## Crystals that contain rubidium and their calculated shear modulus and elastic constant C44

This table gives the shear modulus and elastic constant C44 of 6 crystals that contain rubidium, as obtained from LDA calculations carried out in the unnamed code.

```
crystal             shear modulus (GPa)  C44 (GPa)
Rb2PdC2 (P-3m1)                      16       5.26
Cs2RbTaS8 (I-42m)                    11       7.05
CsRb2TaO8 (I-42m)                    16       7.91
Cs2RbTaO8 (I-42m)                    13      10.02
Rb3TaO8 (I-42m)                      18      11.68
Rb2TaNbO6 (P4/mmm)                  134     110.13
```

In most cases, a higher shear modulus goes together with a higher elastic constant C44. A comparison of Rb2PdC2 with Cs2RbTaO8 runs against this tendency: Rb2PdC2 has a higher shear modulus (16 GPa against 13 GPa), and yet its elastic constant C44, 5.26 GPa, is lower than the 10.02 GPa of Cs2RbTaO8. Of all entries, Rb2TaNbO6 shows the highest shear modulus, at 134 GPa, while Cs2RbTaS8 shows the lowest shear modulus, at 11 GPa.